**Crystals of three elements and their density, volume per atom and density of states near the Fermi level**

This table contains 9 crystals of three elements. Their density, volume per atom and density of states near the Fermi level were computed with PBEsol in GPAW 26.7.0. The column of mean atomic mass is taken from the formulae and does not depend on the calculations.

```
crystal	structure	mean atomic mass (u)	density (g/cm³)	volume per atom (Å³)	DOS within 0.2 eV of the Fermi level (states/eV per atom)
LuWAs3	R-3c	116.72	9.344	20.742	0.6
FeMoB	P-62m	54.20	8.848	10.172	0.5
NiPtSi	I-4m2	93.95	11.298	13.809	0.5
Cu2SnBi	P-6m2	113.70	9.603	19.661	0.4
TaZnO3	cubic perovskite	58.87	7.893	12.383	0.3
TaNbC	P3m1	95.29	11.549	13.701	0.3
ZrHfIn6	I4mm	119.83	9.275	21.452	0.3
TiTa2Si6	C222	64.25	7.516	14.196	0.2
BeAuSb	P6_3mc	109.25	9.234	19.646	0.1
```

In most cases, the mean atomic mass is higher where the volume per atom is larger. An exception is formed by TiTa2Si6 and TaNbC: TiTa2Si6 has the larger volume per atom (14.196 Å³ against 13.701 Å³), yet its mean atomic mass is lower (64.25 u against 95.29 u). Crystals that contain tantalum, 3 in number, average 13.427 Å³ in volume per atom, while the remaining crystals average 17.580 Å³.